### Results for sheets that contain nitrogen: band gap, energy above the bulk and mean nearest-neighbour distance

The table below lists the band gap, energy above the bulk and mean nearest-neighbour distance of 14 sheets that contain nitrogen, calculated with rev-vdW-DF2 in VASP.

\begin{tabular}{lrrrr}
\hline
crystal & form & band gap (eV) & energy above the bulk (J/m²) & mean nearest-neighbour distance (Å) \\
\hline
B2AsN & single layer & 1.16 & 0.09 & 1.600 \\
ZrNCl & single layer & 1.91 & 0.22 & 2.340 \\
FeC2S2N2 & 2 layers & 0.00 & 0.25 & 1.424 \\
FeTe2C2N2 & single layer & 0.96 & 0.26 & 1.529 \\
CoC2S2N2 & 2 layers & 0.00 & 0.27 & 1.406 \\
Ge2BrN & 2 layers & 0.96 & 0.27 & 2.177 \\
AlPN2 & 2 layers & 1.52 & 0.28 & 1.716 \\
AgNO2 & 2 layers & 1.01 & 0.36 & 1.472 \\
AsN & single layer & 1.88 & 0.37 & 1.907 \\
B3P2N & 2 layers & 0.36 & 0.40 & 1.595 \\
InB2N3 & single layer & 3.01 & 0.42 & 1.567 \\
AlB5N6 & single layer & 3.23 & 0.49 & 1.488 \\
SnPbNF & 3 layers & 0.00 & 0.72 & 2.275 \\
MoBiN3 & 2 layers & 0.00 & 2.74 & 1.970 \\
\hline
\end{tabular}

The 4 crystals that contain boron have a mean band gap of 1.94 eV, the others one of 0.82 eV. If you sort the crystals by band gap, the mean nearest-neighbour distance column shows no clear pattern.